## Calculated longitudinal speed of sound, density and mean nearest-neighbour distance of crystals of space group Cm

All of the numbers in the following table come from calculations with SevenNet-l3i5, run in SevenNet. They give the longitudinal speed of sound, density and mean nearest-neighbour distance of 17 crystals of space group Cm.

| crystal | longitudinal speed of sound (km/s) | density (g/cm³) | mean nearest-neighbour distance (Å) |
|---|---|---|---|
| Sc2SiGeO7 | 7.8 | 3.707 | 1.763 |
| ScAl3O6 | 8.9 | 3.485 | 1.823 |
| La2SiGeO7 | 5.7 | 4.750 | 1.825 |
| ZrHfGe2O8 | 6.4 | 5.747 | 1.884 |
| MgZnAl4O8 | 8.4 | 3.844 | 1.909 |
| La4B2NO4 | 5.1 | 6.796 | 1.930 |
| AlGa5AsN5 | 6.2 | 5.490 | 1.988 |
| Zn2GaIn3O8 | 5.8 | 6.213 | 2.029 |
| Mg4ZnCd2O7 | 6.6 | 5.390 | 2.116 |
| Hf3Nb4C3N4 | 6.4 | 10.205 | 2.205 |
| Na4SiGeS6 | 4.3 | 2.115 | 2.378 |
| Al3Ga3As2P4 | 5.8 | 3.611 | 2.391 |
| Al4In4Sb3AsP4 | 4.5 | 4.301 | 2.503 |
| Cd3HgTeS3 | 3.4 | 5.502 | 2.611 |
| Pt3Te4Se2 | 2.0 | 8.867 | 2.624 |
| Bi2TeC | 2.9 | 9.274 | 2.659 |
| InPtRuSb | 3.8 | 11.257 | 2.706 |

Reading down the column, we find that the longitudinal speed of sound is highest for ScAl3O6, at 8.9 km/s, and lowest for Pt3Te4Se2, at 2.0 km/s. In most cases, the crystal with the larger mean nearest-neighbour distance of a pair is also the one whose longitudinal speed of sound is lower, so one property tends to fall as the other rises. Not every pair follows the trend, however. Mg4ZnCd2O7 has a larger mean nearest-neighbour distance than La2SiGeO7, with 2.116 Å compared with 1.825 Å, but its longitudinal speed of sound of 6.6 km/s is higher than the 5.7 km/s of La2SiGeO7. It can also help to split the table into groups. The 3 crystals that contain tellurium have a mean longitudinal speed of sound of 2.8 km/s, while the rest have a mean of 6.1 km/s. Calculations like these cannot tell us whether every one of these crystals can actually be made, and some of them exist only on paper.